The table holds calculated volume per atom, formation energy and density for 12 crystals that contain molybdenum. All runs used PBE in VASP.

| crystal | structure | volume per atom (Å³) | formation energy (eV/atom) | density (g/cm³) |
|---|---|---|---|---|
| CsMo2Se6 | Fd-3m | 32.60 | −0.279 | 4.5 |
| Ti2CoMo | P2/m | 14.53 | −0.087 | 7.2 |
| Nb2NiWMo4 | P4/mmm | 15.86 | 0.074 | 10.6 |
| Cu2MoSnS6 | R3 | 19.65 | −0.277 | 4.5 |
| Ru11Mo | R32 | 13.92 | −0.013 | 12.0 |
| Al2Mo | I4_1/amd | 15.24 | −0.152 | 5.4 |
| CrMoSiGe | P2_1 | 14.14 | −0.153 | 7.3 |
| FeNi2Mo | P4/mmm | 12.31 | −0.017 | 9.1 |
| Pt2IrMo3Si3 | P3m1 | 17.01 | −0.175 | 10.4 |
| NaMo3O9 | P6/mmm | 14.05 | −1.972 | 4.1 |
| ReWMoO9 | P3m1 | 13.86 | −1.878 | 6.1 |
| Y6MoO12 | R-3 | 13.70 | −3.316 | 5.2 |

The volume per atom does not follow the density in any clear way here. For reference: density = (mean atomic mass in u) / (volume per atom in Å³) × 1.6605, in g/cm³. For volume per atom, the range runs from 12.31 Å³ for FeNi2Mo up to 32.60 Å³ for CsMo2Se6.

PBE usually gives volumes slightly larger than measured, and so densities slightly too low.